**Formation energy and mean nearest-neighbour distance of crystals of space group Cm**

The table lists the formation energy and mean nearest-neighbour distance of 8 crystals of space group Cm, calculated with PBEsol in Quantum ESPRESSO 7.5.

\begin{tabular}{lrr}
\hline
crystal & formation energy (eV/atom) & mean nearest-neighbour distance (Å) \\
\hline
W3Mo5N8 & -0.56 & 2.1387 \\
AlIn5As6 & -0.23 & 2.5592 \\
Be3CdTe4 & -0.29 & 2.4816 \\
Zn2SeS & -0.73 & 2.3474 \\
BaSrTi2O6 & -3.25 & 2.0539 \\
Ga6AsP5 & -0.39 & 2.3583 \\
LiTiV2O6 & -2.56 & 1.9275 \\
Hg4TeSeS2 & -0.14 & 2.5977 \\
\hline
\end{tabular}

Hg4TeSeS2 has the highest formation energy in the table, -0.14 eV/atom, and BaSrTi2O6 the lowest, -3.25 eV/atom. The formation energy tends to be higher where the mean nearest-neighbour distance is larger. Counterexample: Zn2SeS and W3Mo5N8. Mean nearest-neighbour distance: 2.3474 Å and 2.1387 Å. Formation energy: -0.73 eV/atom and -0.56 eV/atom. So Zn2SeS has the larger mean nearest-neighbour distance and yet the lower formation energy.